The table lists the effective electron mass, volume per atom and band gap of 9 crystals that contain oxygen, calculated with LDA in Quantum ESPRESSO.

```
crystal,structure,electron mass (mₑ),volume per atom (Å³),band gap (eV)
Mg2TiO4,P4_122,3.86,10.392,3.52
BaZr2PbO6,Cm,0.62,14.232,3.43
KLaHf2O6,P4/mmm,0.55,13.335,3.48
BaZrO3,I4/mcm,0.50,14.297,3.26
BaZrO3,cubic perovskite,0.47,14.331,3.18
AlInO3,R3m,0.28,10.602,2.40
SrZrTeO2,P4/mmm,0.27,20.229,1.51
KLaSn2O6,P4/mmm,0.23,13.020,1.75
In2Ge2O7,Fd-3m,0.21,10.264,1.61
```

The effective electron mass generally follows the band gap: a larger band gap mostly comes with a larger effective electron mass. The tendency does not hold for KLaHf2O6 and BaZr2PbO6. With 3.48 eV against 3.43 eV, KLaHf2O6 leads in band gap, while its effective electron mass of 0.55 mₑ is smaller than the 0.62 mₑ of BaZr2PbO6. In band gap, Mg2TiO4 and KLaHf2O6 are close, at 3.52 eV and 3.48 eV, yet in effective electron mass they are well apart, at 3.86 mₑ and 0.55 mₑ. The 3 crystals that contain barium have a mean band gap of 3.29 eV, the others a mean of 2.38 eV. Band gaps from LDA are usually lower than the measured ones. Volumes from LDA are usually slightly smaller than measured ones, which makes the densities slightly too high.